**Results for crystals that contain aluminium: density of states near the Fermi level, formation energy and volume per atom**

Listed here are density of states near the Fermi level, formation energy and volume per atom for 10 crystals that contain aluminium. They were obtained from calculations with VASP at the PBEsol level.

```
crystal,DOS within 0.2 eV of the Fermi level (states/eV per atom),formation energy (eV/atom),volume per atom (Å³)
AlRuBi2O6 (Fm-3m),0.4,-1.467,11.355
Al2B2AsN3 (Cm),0.1,-0.520,11.723
Al4CoNi2Ir (Pmmm),0.4,-0.720,12.095
CrAlRu2 (Heusler),0.8,-0.312,12.859
Al3CoNi (R3m),0.9,-0.047,13.271
Al7Ni (P-6m2),0.4,-0.090,15.262
Al7Pt (Pmmm),0.3,-0.241,15.505
Al2Au (I4/mcm),0.4,-0.246,17.171
Al4CuAg (P4/mmm),0.3,0.065,17.337
Al2Ga3Sb3N2 (Imm2),0.2,-0.108,20.124
```

In this table the formation energy is highest for Al4CuAg and lowest for AlRuBi2O6, with values of 0.065 eV/atom and −1.467 eV/atom. There is a tendency for the formation energy to be higher in crystals whose volume per atom is larger, with some exceptions. The tendency does not hold for Al2Au compared with Al3CoNi. With a larger volume per atom (17.171 Å³, against 13.271 Å³ for Al3CoNi), Al2Au has a lower formation energy, −0.246 eV/atom against −0.047 eV/atom.